Table of minimum direct gaps, crystals of three elements

For 12 crystals of three elements, minimum direct gaps were calculated with HSE06, using VASP 6.6.1. The results are tabulated below. All structures were relaxed with r2SCAN before these calculations. Atomic masses were taken from the formulas. They are not calculation output.

| crystal | mean atomic mass (u) | minimum direct gap (eV) |
|---|---|---|
| HfTiO4 (Pmc2_1) | 48 | 4.690 |
| Mg2Zn5O7 (R3m) | 35 | 2.699 |
| TiRuO3 (R3c) | 39 | 1.399 |
| TaVO5 (Cmcm) | 45 | 2.235 |
| ScOF (P2_1/c) | 27 | 6.505 |
| Na2Sb4O11 (R-3c) | 42 | 2.766 |
| GaBN2 (P3m1) | 27 | 4.787 |
| Al2InAs3 (P3m1) | 66 | 1.668 |
| Sc2GeTe4 (I-4m2) | 96 | 0.852 |
| Ga2InSb3 (Imm2) | 103 | 0.534 |
| BaZrS3 (Pnma) | 65 | 1.598 |
| ScInN2 (P4/mmm) | 47 | 1.931 |

As a rule, the mean atomic mass is lower in crystals whose minimum direct gap is larger. HfTiO4 and TiRuO3 break the pattern. Minimum direct gap: 4.690 eV for HfTiO4, 1.399 eV for TiRuO3. Mean atomic mass: 48 u for HfTiO4, 39 u for TiRuO3, so the mean atomic mass of HfTiO4 is higher. Minimum direct gap ranges from 0.534 eV for Ga2InSb3 to 6.505 eV for ScOF. Mean minimum direct gap: 1.378 eV for the 3 crystals that contain indium, 3.059 eV for the rest.